### Crystals that contain scandium and their phonon-limited resistivity at 300 K and mean nearest-neighbour distance

Below are 14 crystals that contain scandium with their phonon-limited resistivity at 300 K and mean nearest-neighbour distance. The values come from calculations with r2SCAN, run in the unnamed plane-wave code. Mean atomic mass is fixed by the formula. It is not an output of the calculations.

\begin{tabular}{lrrrr}
\hline
crystal & structure & mean atomic mass (u) & resistivity from phonons at 300 K (μΩ cm) & mean nearest-neighbour distance (Å) \\
\hline
ScHf5 & P-62m & 156.2 & 37.5 & 3.12 \\
ScHfSb & P4/nmm & 115.1 & 44.5 & 2.95 \\
ScAg & CsCl type & 76.4 & 19.2 & 2.96 \\
MgScAg2 & Heusler & 71.3 & 13.7 & 2.91 \\
ScSe & NiAs type & 62.0 & 35.4 & 2.75 \\
Sc2AsSe & R-3m & 61.0 & 19.2 & 2.71 \\
Sc2PSe & R-3m & 50.0 & 17.9 & 2.66 \\
BaScO3 & cubic perovskite & 46.1 & 44.2 & 2.26 \\
Sc6O & P-31m & 40.8 & 72.1 & 2.24 \\
Mg2Sc6O & Fm-3m & 37.1 & 69.8 & 2.45 \\
ScAl & CsCl type & 36.0 & 14.8 & 2.92 \\
Sc3AlO & Pm-3m & 35.6 & 31.7 & 2.37 \\
MgSc3O & Pm-3m & 35.0 & 28.0 & 2.43 \\
ScH2 & fluorite & 15.7 & 14.9 & 2.06 \\
\hline
\end{tabular}

The largest value of the phonon-limited resistivity at 300 K is 72.1 μΩ cm, for Sc6O. The smallest is 13.7 μΩ cm, for MgScAg2. No clear tendency connects the phonon-limited resistivity at 300 K with the mean nearest-neighbour distance in these crystals. Mean phonon-limited resistivity at 300 K of the 5 crystals that contain oxygen: 49.2 μΩ cm. Mean phonon-limited resistivity at 300 K of the others: 24.1 μΩ cm.